The table below gives the longitudinal speed of sound and minimum optical phonon frequency of 11 crystals of space group P3m1, as calculated with PBE in GPAW 26.7.0. The mean atomic mass given in the table is determined by the composition alone and does not derive from the calculations.

| crystal | mean atomic mass (u) | longitudinal speed of sound (km/s) | min. optical phonon at Γ (cm⁻¹) |
|---|---|---|---|
| Al3P2N | 26.2 | 8.0 | 93.07 |
| ZnSiN2 | 30.4 | 7.9 | 164.15 |
| GaB2P3 | 30.7 | 8.1 | 102.79 |
| YAlO3 | 32.8 | 5.5 | 127.41 |
| Al3AsP2 | 36.3 | 7.0 | 78.55 |
| InAlN2 | 42.5 | 6.9 | 144.28 |
| Li3LaAsP | 44.3 | 5.3 | 104.76 |
| GaAlAs2 | 61.6 | 5.2 | 62.83 |
| K2Sn2SbAs | 85.4 | 3.2 | 31.57 |
| AlGaInSb3 | 96.1 | 3.9 | 34.67 |
| MgCd3Te2Se2 | 96.8 | 3.4 | 25.35 |

- The highest longitudinal speed of sound in the table belongs to GaB2P3 (8.1 km/s). The lowest is that of K2Sn2SbAs (3.2 km/s).
- In general, a higher longitudinal speed of sound is accompanied by a lower mean atomic mass, though the relation is not strict.
- The tendency does not hold for GaB2P3 and Al3P2N. With a longitudinal speed of sound of 8.1 km/s, GaB2P3 lies above Al3P2N at 8.0 km/s, yet the mean atomic mass of GaB2P3 is higher, with 30.7 u against 26.2 u.
- Averaged over the 3 crystals that contain nitrogen, the longitudinal speed of sound amounts to 7.6 km/s. For the others, the average is 5.2 km/s.